Each row of the table is one of 10 films that contain sodium. The columns hold surface energy and mean nearest-neighbour distance, and these were computed in UPET with PET-MAD-S 1.6+D3(BJ).

```
crystal,crystal structure,film,surface energy (J/m²),mean nearest-neighbour distance (Å)
Na2PdC2(11-20),P-3m1,6.7 Å,0.64,1.893
NaSnN(11-20),P6_3mc,6.6 Å,0.98,2.137
NaLi2Sc3N3Cl3(010),Cm,10.0 Å,1.43,2.169
NaF(001),rock salt,6.9 Å,0.53,2.279
NaS(11-20),P6_3/mmc,6.7 Å,0.63,2.441
Na3Li3I2Cl4(110),P2/m,10.4 Å,0.44,2.466
Na4ZnCdS4(001),I222,21.8 Å,0.47,2.540
NaBiS2(010),Fdd2,5.8 Å,0.41,2.593
NaBr(110),rock salt,10.5 Å,0.43,2.890
Na6BiSb(11-20),P-6m2,10.7 Å,0.50,3.061
```

The surface energy and the mean nearest-neighbour distance tend to move in opposite directions. A crystal with a higher surface energy usually has a smaller mean nearest-neighbour distance. Not every pair fits. Compare NaLi2Sc3N3Cl3(010) (surface energy 1.43 J/m², mean nearest-neighbour distance 2.169 Å) with Na2PdC2(11-20) (surface energy 0.64 J/m², mean nearest-neighbour distance 1.893 Å). The surface energy is higher for NaLi2Sc3N3Cl3(010), and yet the mean nearest-neighbour distance is larger. Na2PdC2(11-20) has a surface energy of 0.64 J/m² and NaS(11-20) one of 0.63 J/m², so the two are nearly equal in this respect. Their mean nearest-neighbour distance tells a different story: 1.893 Å for Na2PdC2(11-20), 2.441 Å for NaS(11-20).